**Computed longitudinal speed of sound and volume per atom for crystals that contain strontium**

For 10 crystals that contain strontium, the longitudinal speed of sound and volume per atom come from calculations with MACE-MPA-0 in MACE. The table collects them.

```
crystal	structure	longitudinal speed of sound (km/s)	volume per atom (Å³)
Sr2HfSiO6	Fm-3m	7.1	11.8
Sr2OsGeO6	Fm-3m	6.0	12.2
Sr2TiRuO6	Fm-3m	6.7	12.5
SrCaCu2O4	P4/mmm	6.2	12.8
SrNbAsO6	P312	5.6	14.1
BaSr2Sn3O9	Cmmm	6.2	14.1
SrPbO3	cubic perovskite	5.1	15.8
Sr3SiO	Imma	4.8	25.6
BaSr2CaSb2O	I4mm	3.7	31.4
SrI2	fluorite	2.7	43.5
```

The longitudinal speed of sound and the volume per atom tend to move in opposite directions. A higher longitudinal speed of sound usually comes with a smaller volume per atom. Compare SrCaCu2O4 with Sr2OsGeO6. The longitudinal speed of sound is 6.2 km/s for SrCaCu2O4 and 6.0 km/s for Sr2OsGeO6. The volume per atom is 12.8 Å³ for SrCaCu2O4 and 12.2 Å³ for Sr2OsGeO6, so it is larger for the crystal with the higher longitudinal speed of sound. The highest longitudinal speed of sound belongs to Sr2HfSiO6, at 7.1 km/s. The lowest belongs to SrI2, at 2.7 km/s. Whether every crystal in this list can be made is not shown by these calculations. Some are known only on paper.